Calculated density, elastic constant C13 and transverse speed of sound of crystals that contain silver

Here is what I got for 13 crystals that contain silver. The table lists their density, elastic constant C13 and transverse speed of sound, all calculated with PET-MAD-S 1.6 in UPET.

```
crystal              density (g/cm³)  C13 (GPa)  transverse speed of sound (km/s)
CuAgIrRu (P3m1)               13.546         88                              2.53
ZrAg5 (P4/mmm)                 9.517         81                              1.78
TiAl2Ag (P4/mmm)               5.393         77                              2.76
Zn2AlAgS4 (I-42m)              4.006         60                              2.53
Cu2AgSbS4 (I-42m)              4.827         59                              2.13
Zn2Ag3 (R-3m)                  9.296         59                              1.63
InAg2Sn (P-6m2)                8.743         49                              1.01
In4CuAg (I422)                 8.318         48                              1.30
Ag4PbP10 (R3m)                 4.905         39                              2.26
Ca3Ag3SbP2 (P-6)               5.375         37                              2.62
SrAgSeCl (P4/nmm)              5.253         30                              1.90
Li5AgCl6 (P-3m1)               2.790         22                              2.66
Cs2ScAgCl6 (P4/mmm)            3.536         10                              1.89
```

CuAgIrRu has the highest density in the table at 13.546 g/cm³, and Li5AgCl6 has the lowest density at 2.790 g/cm³. I see a tendency for a higher elastic constant C13 to come with a higher density, with a few entries that don't follow it. It doesn't hold for every pair. For Zn2AlAgS4 I get an elastic constant C13 of 60 GPa and a density of 4.006 g/cm³, for In4CuAg an elastic constant C13 of 48 GPa and a density of 8.318 g/cm³, so Zn2AlAgS4 has the higher elastic constant C13 but its density is lower. A further case is Cu2AgSbS4 against Ca3Ag3SbP2. Although Cu2AgSbS4 has the higher elastic constant C13 (59 GPa vs. 37 GPa), the density of Cu2AgSbS4 is lower than that of Ca3Ag3SbP2, 4.827 g/cm³ vs. 5.375 g/cm³. Zn2AlAgS4 and Zn2Ag3 have nearly the same elastic constant C13 (60 GPa and 59 GPa), but their density differs clearly: 4.006 g/cm³ against 9.296 g/cm³. I get a mean density of 3.860 g/cm³ for the 3 crystals that contain chlorine and 7.393 g/cm³ for all others.

These results don't settle whether each crystal can be made, and some of them are purely hypothetical.